**Minimum direct gaps across crystals of space group C2/m that contain oxygen**

For 13 crystals of space group C2/m that contain oxygen, the table gives the minimum direct gaps as calculated with PBEsol in GPAW. All crystal structures are relaxed beforehand with PBE. Unlike the other columns, the mean atomic mass comes directly from the formula rather than from the calculations. These calculations leave open whether all the crystals can be made, since some of them are known only from theory.

| crystal | mean atomic mass (u) | minimum direct gap (eV) |
|---|---|---|
| HfO2 | 70.2 | 5.05 |
| GaBiO3 | 65.3 | 1.71 |
| Sr2HfSnO6 | 56.8 | 3.83 |
| Cd2As2O7 | 44.2 | 1.82 |
| AlInO3 | 38.0 | 1.90 |
| CdSiO3 | 37.7 | 2.03 |
| HfSi3O8 | 32.6 | 3.32 |
| ScGaO3 | 32.5 | 3.28 |
| Y2Si2O7 | 31.5 | 4.74 |
| Sc2Ga2SiO8 | 29.6 | 2.99 |
| LiNbO3 | 29.6 | 3.71 |
| Ti3SiO8 | 25.0 | 1.45 |
| Li2Al3CuO6 | 21.2 | 2.64 |

Of all crystals listed, HfO2 shows the largest minimum direct gap, at 5.05 eV, while Ti3SiO8 shows the smallest, at 1.45 eV. The minimum direct gap and the mean atomic mass show no clear relation in this table. Crystals that contain hafnium, 3 in number, reach a mean minimum direct gap of 4.07 eV, while the others reach 2.63 eV.